# Calculated density of states near the Fermi level and work function of sheets that contain selenium

The table lists density of states near the Fermi level and work function for 15 sheets that contain selenium. All values were calculated with LDA in GPAW 26.7.0. Before these calculations, all structures had been relaxed with r2SCAN+D3(BJ).

\begin{tabular}{lrrr}
\hline
crystal & form & DOS within 0.2 eV of the Fermi level (states/eV per atom) & work function (eV) \\
\hline
Ta2PdSe6 & 2 layers & 0.145 & 5.45 \\
ZrTaSn2Se8 & single layer & 0.210 & 5.65 \\
TiSn2Se6 & single layer & 0.237 & 5.85 \\
HfSnSe4 & 2 layers & 0.277 & 6.07 \\
TiSe2 & 5 layers & 0.323 & 5.62 \\
NbW3Se4S4 & 2 layers & 0.354 & 5.83 \\
HfTaSe2S2 & 2 layers & 0.370 & 5.27 \\
NbWSe4 & 2 layers & 0.523 & 5.70 \\
HfWSe4 & single layer & 0.538 & 5.83 \\
ZrHfV2Se8 & 2 layers & 0.589 & 5.66 \\
VSnSe4 & 2 layers & 0.618 & 5.67 \\
NbMoSe4 & 2 layers & 0.626 & 5.85 \\
VSe2 & 3 layers & 0.802 & 5.35 \\
V2Se & 3 layers & 0.836 & 4.29 \\
NbSe2 & 2 layers & 0.902 & 5.92 \\
\hline
\end{tabular}

NbSe2 and Ta2PdSe6 mark the two ends of the density of states near the Fermi level range. The value is 0.902 states/eV per atom for NbSe2 and 0.145 states/eV per atom for Ta2PdSe6. For these crystals, the density of states near the Fermi level and the work function appear unrelated.